# Crystals of space group Pmm2: volume per atom, bulk modulus and shear modulus

The table holds 6 crystals of space group Pmm2. It lists their volume per atom, bulk modulus and shear modulus. VASP 6.6.1 was used to compute these with PBE. The mean atomic mass is a property of the formula. The calculations do not produce it.

| crystal | mean atomic mass (u) | volume per atom (Å³) | bulk modulus (GPa) | shear modulus (GPa) |
|---|---|---|---|---|
| PtIrW2 | 188.75 | 15.33 | 319 | 179.45 |
| WMoN2 | 76.95 | 10.30 | 355 | 134.01 |
| ZnRuB4 | 34.95 | 9.22 | 210 | 109.94 |
| BaCaZr2O6 | 45.59 | 14.83 | 126 | 60.20 |
| Ga4SbAsP2 | 67.19 | 23.64 | 63 | 41.17 |
| CaCdPCl | 54.73 | 24.32 | 40 | 22.02 |

The volume per atom mostly falls as the bulk modulus grows. A few crystals may break this pattern. PtIrW2 and ZnRuB4 go against this tendency. PtIrW2 has the higher bulk modulus, 319 GPa against 210 GPa. Yet its volume per atom is larger, 15.33 Å³ against 9.22 Å³. The volume per atom ranges from 9.22 Å³ to 24.32 Å³. The low end is ZnRuB4. The high end is CaCdPCl. Whether each of these crystals can be made remains open. Such calculations do not answer it. Some exist only on paper.